Listed below are the mean nearest-neighbour distance and band gap of 14 crystals that contain magnesium. All values were calculated at the WC level, with GPAW 26.7.0 used throughout.

```
crystal         structure  mean nearest-neighbour distance (Å)  band gap (eV)
Mg2GeO4            spinel                               1.8774          3.128
MgZnO2               P3m1                               1.9721          1.700
MgBeC        half-Heusler                               2.1315          0.885
MgZnS2              P-4m2                               2.3611          2.515
Mg3Zn3Se2S4          P3m1                               2.3911          1.674
Ca2MgSbN           P4/mmm                               2.4815          0.000
MgCdSeS              P3m1                               2.4971          1.593
MgZnNi2           Heusler                               2.5245          0.000
MgSi2                R-3m                               2.5367          0.000
MgGaNi2           Heusler                               2.5371          0.000
Mg2PdPt           Heusler                               2.7225          0.000
Mg4SiGe            P4/mmm                               2.7460          0.000
SrMg2As2            P-3m1                               2.7716          1.258
Mg6AuPt             P-6m2                               2.8640          0.000
```

The largest mean nearest-neighbour distance in the table is found for Mg6AuPt (2.8640 Å), and the smallest for Mg2GeO4 (1.8774 Å). A larger band gap is, in most cases, accompanied by a smaller mean nearest-neighbour distance. SrMg2As2 goes against this: its band gap is larger than that of Ca2MgSbN (1.258 eV against 0.000 eV), yet its mean nearest-neighbour distance is larger (2.7716 Å against 2.4815 Å). Although MgZnO2 and Mg3Zn3Se2S4 have almost equal band gaps (1.700 eV and 1.674 eV), a clear difference in the mean nearest-neighbour distance is found, with 1.9721 Å against 2.3911 Å.